Computed electron affinity, minimum direct gap and ionisation energy for films with (010) faces

The table below lists the electron affinity, minimum direct gap and ionisation energy of 10 films with (010) faces, all calculated with PBEsol in GPAW. Before these calculations, the structures were relaxed with a different method, LDA.

| crystal | crystal structure | film | electron affinity (eV) | minimum direct gap (eV) | ionisation energy (eV) |
|---|---|---|---|---|---|
| Sb4Te3S3(010) | C2/m | 8.2 Å | 3.94 | 0.8 | 4.694 |
| ScInCu2O4(010) | C2/m | 8.1 Å | 3.48 | 0.8 | 4.307 |
| SrLiSb(010) | Pnma | 9.5 Å | 1.93 | 1.1 | 3.046 |
| ZnCd2Te2Se(010) | Imm2 | 6.5 Å | 3.94 | 1.2 | 5.101 |
| ZrPbS3(010) | Pnma | 5.6 Å | 3.92 | 1.5 | 5.378 |
| HfSnS3(010) | Pnma | 5.5 Å | 4.14 | 1.5 | 5.655 |
| Si2GeN4(010) | P2_1/m | 5.9 Å | 4.33 | 1.7 | 5.992 |
| Ga3AlAs4(010) | Cm | 4.0 Å | 3.63 | 1.9 | 5.490 |
| Li3Zn2SbO6(010) | C2/m | 13.4 Å | 3.09 | 2.5 | 5.593 |
| Si2N2O(010) | Cmc2_1 | 5.5 Å | 3.21 | 3.0 | 6.128 |

The 3 crystals that contain oxygen have a mean minimum direct gap of 2.1 eV, compared with 1.4 eV for the rest. As a rule, though not always, a crystal with a larger minimum direct gap also has a higher ionisation energy. Ga3AlAs4(010) and HfSnS3(010) go against this trend. Ga3AlAs4(010) has the larger minimum direct gap of the two (1.9 eV against 1.5 eV), yet its ionisation energy, 5.490 eV, is lower than that of HfSnS3(010), 5.655 eV.